For each of 9 crystals of space group Pmmm that contain platinum, we calculated the lattice parameter a, density, density of states near the Fermi level and maximum atomic spin moment with LDA, using VASP.

```
crystal,a (Å),density (g/cm³),DOS within 0.2 eV of the Fermi level (states/eV per atom),max. spin moment of an atom (μB)
Ni3Pt,2.5834,13.52,1.658,0.63
CoNi4PdPt2,3.5482,13.80,1.485,1.68
FeCoNi4Pt2,3.5809,13.37,1.358,2.71
FeNi4PdPt2,3.5597,13.63,1.268,2.71
CrFeNi4Pt2,3.5742,13.12,1.182,2.84
Co2NiPt,2.5638,13.52,1.170,1.62
MnFeNi4Pt2,3.5869,13.06,0.991,3.13
Fe2PdPt,2.6460,13.29,0.703,2.70
TiFeNi4Pt2,3.5991,12.68,0.684,2.95
```

- Sorting the table by lattice parameter a shows the maximum atomic spin moment mostly increasing along with it.
- Compare Ni3Pt and Co2NiPt. The lattice parameter a of Ni3Pt (2.5834 Å) is larger than that of Co2NiPt (2.5638 Å), but the maximum atomic spin moment of Ni3Pt (0.63 μB) is smaller than that of Co2NiPt (1.62 μB).
- The maximum atomic spin moment ranges from 0.63 μB for Ni3Pt to 3.13 μB for MnFeNi4Pt2.